Table of crystals of space group P4/mmm with their computed maximum zone-centre phonon frequency without LO shift and formation energy

The table below lists 10 crystals of space group P4/mmm with their maximum zone-centre phonon frequency without LO shift and formation energy. All of these values come from SevenNet-l3i5 calculations run in SevenNet.

| crystal | max. phonon at Γ, no LO shift (cm⁻¹) | formation energy (eV/atom) |
|---|---|---|
| LaTa2AgO7 | 837.04 | −2.560 |
| KScRu2O6 | 834.26 | −1.447 |
| HfGe2SnO6 | 803.43 | −1.545 |
| ZrHfCd2O6 | 800.99 | −2.173 |
| LuTaGe2O6 | 794.66 | −1.920 |
| ZrHfSn2O6 | 744.01 | −2.349 |
| VWN2 | 477.24 | −0.450 |
| Ti2SnPbS6 | 406.24 | −0.752 |
| LiInSe | 252.34 | −0.511 |
| FeNi | 235.94 | −0.102 |

In general, a higher maximum zone-centre phonon frequency without LO shift comes with a lower formation energy in this table, with some exceptions. KScRu2O6 and ZrHfSn2O6 go against the trend. KScRu2O6 has the higher maximum zone-centre phonon frequency without LO shift of the two (834.26 cm⁻¹ versus 744.01 cm⁻¹), but its formation energy of −1.447 eV/atom is higher than the −2.349 eV/atom we get for ZrHfSn2O6.